We calculated the ionisation energy and minimum direct gap of 10 films that contain calcium with HSE06@PBE, using GPAW 26.7.0, and list them in the table. Before these calculations, the structures were relaxed with PBE, which is not the method used for the values themselves.

```
crystal,crystal structure,film,ionisation energy (eV),minimum direct gap (eV)
SrCa2F6(110),Immm,9.8 Å,9.7,8.531
BaCa2F6(010),Immm,11.7 Å,8.9,7.326
CaSeO3(110),Pnma,5.2 Å,7.4,6.119
CaMoO4(001),I4_1/a,11.6 Å,8.7,5.150
CaH2(100),Pnma,14.8 Å,5.9,4.455
CaMgC4(010),Cm,7.4 Å,6.8,4.201
Ca2Zn2SeS3(11-20),P3m1,4.2 Å,6.3,3.747
CaO(110),rock salt,8.6 Å,4.8,3.428
Ca2PbO4(010),Pbam,9.9 Å,6.3,3.039
Ca3Se2S(11-20),P-6m2,6.1 Å,5.1,2.884
```

At 9.7 eV, the ionisation energy of SrCa2F6(110) is the highest in the table. At the other end stands CaO(110), whose ionisation energy of 4.8 eV is the lowest. On the whole, the ionisation energy is higher where the minimum direct gap is larger, although the rule is not strict. One exception is CaH2(100), which has a larger minimum direct gap than Ca2Zn2SeS3(11-20) (4.455 eV against 3.747 eV) but a lower ionisation energy (5.9 eV against 6.3 eV).